**Density of states near the Fermi level and defect formation energy computed for point defects in crystals that contain sulfur**

This table contains calculated values of density of states near the Fermi level and defect formation energy for 11 point defects in crystals that contain sulfur. The calculations used PBE+D3(BJ) and were carried out in VASP 6.6.1.

```
crystal	crystal structure	defect	DOS within 0.4 eV of the Fermi level (states/eV per atom)	defect formation energy (eV)
ZrMo3S8	Pmm2	Mo vacancy (site 2 of 3), cell of 23 atoms	0.3	5.25
VMoSe2S2	P3m1	S vacancy (next to 3 Mo), cell of 23 atoms	0.4	3.50
VMoSeS3	P3m1	V vacancy, cell of 23 atoms	0.4	5.40
ZrHfTe2S2	Pm	Zr-on-Hf antisite (site 2 of 2), cell of 24 atoms	0.2	-0.09
NbW3S8	Pmm2	W vacancy (site 3 of 3), cell of 23 atoms	0.6	6.42
TiTeS	P3m1	Te-on-Ti antisite, cell of 27 atoms	0.4	4.34
NbSnS4	P2/m	Sn-on-S antisite (next to 2 Nb and 1 Sn), cell of 24 atoms	0.3	0.62
Hf2Te2SeS	Cm	Se-on-Te antisite (site 2 of 2), cell of 36 atoms	0.2	-0.77
Nb2W2Se3S5	P3m1	S vacancy (site 5 of 5), cell of 35 atoms	0.4	3.84
HfPtSe3S	P3m1	Pt-on-Hf antisite, cell of 24 atoms	0.2	4.16
TaMoSe2S2	P-6m2	Cu interstitial, cell of 25 atoms	0.3	0.06
```

Defect formation energy ranges from -0.77 eV for the Se-on-Te antisite in Hf2Te2SeS to 6.42 eV for the W vacancy in NbW3S8. The data show a tendency for a higher defect formation energy to go with a higher density of states near the Fermi level. Compare the Mo vacancy in ZrMo3S8 (defect formation energy 5.25 eV, density of states near the Fermi level 0.3 states/eV per atom) with the S vacancy in VMoSe2S2 (defect formation energy 3.50 eV, density of states near the Fermi level 0.4 states/eV per atom). Here the crystal with the higher defect formation energy has the lower density of states near the Fermi level. Averaged over the 3 crystals that contain hafnium, the defect formation energy is 1.10 eV. Averaged over the rest, it is 3.68 eV. Conditions: neutral defects. Reference for exchanged atoms: the pure elements.